Mean nearest-neighbour distance, band gap and formation energy of crystals of space group Cm that contain carbon

We tabulate the mean nearest-neighbour distance, band gap and formation energy for 8 crystals of space group Cm that contain carbon. Every entry was calculated. The method is r2SCAN+rVV10, and the program is the unnamed code.

| crystal | mean nearest-neighbour distance (Å) | band gap (eV) | formation energy (eV/atom) |
|---|---|---|---|
| CuCNO | 1.37 | 2.50 | -0.30 |
| ZrSiC2 | 1.96 | 0.70 | -0.17 |
| AgCNO | 1.44 | 2.57 | -0.27 |
| NbMoSi3C5 | 1.91 | 0.00 | 0.17 |
| ZrHfSi2C4 | 1.96 | 0.81 | -0.19 |
| NaCNO | 1.49 | 5.08 | -1.04 |
| HfSiC2 | 1.96 | 0.98 | -0.20 |
| Zr8C3N5 | 2.29 | 0.00 | -1.71 |

Of all crystals here, Zr8C3N5 has the largest mean nearest-neighbour distance. Its value is 2.29 Å. The smallest mean nearest-neighbour distance is that of CuCNO, at 1.37 Å. The mean nearest-neighbour distance mostly falls as the band gap grows. A few crystals may break this pattern. ZrHfSi2C4 and NbMoSi3C5 go against this tendency. ZrHfSi2C4 has the larger band gap, 0.81 eV against 0.00 eV. Yet its mean nearest-neighbour distance is larger, 1.96 Å against 1.91 Å. NaCNO and CuCNO are also an exception. NaCNO has the larger band gap, with 5.08 eV against 2.50 eV. Yet its mean nearest-neighbour distance is larger, with 1.49 Å against 1.37 Å.